Below are the densities of states near the Fermi level for 8 crystals that contain vanadium, calculated with r2SCAN as implemented in VASP 6.6.1. Before these calculations, all structures had been relaxed with LDA. Unlike the other columns, the mean atomic mass is simply worked out from the formula.

| crystal | DOS within 0.2 eV of the Fermi level (states/eV per atom) | mean atomic mass (u) |
|---|---|---|
| TaVS5 (Pm) | 0.38 | 56.03 |
| TaNbV2CN3 (P4mm) | 0.57 | 53.72 |
| V6AsN2 (P312) | 0.66 | 45.40 |
| HfTiVO6 (P3m1) | 0.28 | 41.48 |
| VCoS4 (Cmmm) | 0.57 | 39.69 |
| ZrV4N5 (I4/mmm) | 0.64 | 36.50 |
| TiVSi4 (F222) | 0.30 | 35.19 |
| VBC (P-6m2) | 0.57 | 24.59 |

The mean atomic mass does not follow the density of states near the Fermi level in any clear way in this set. The density of states near the Fermi level is highest for V6AsN2, at 0.66 states/eV per atom, and lowest for HfTiVO6, at 0.28 states/eV per atom.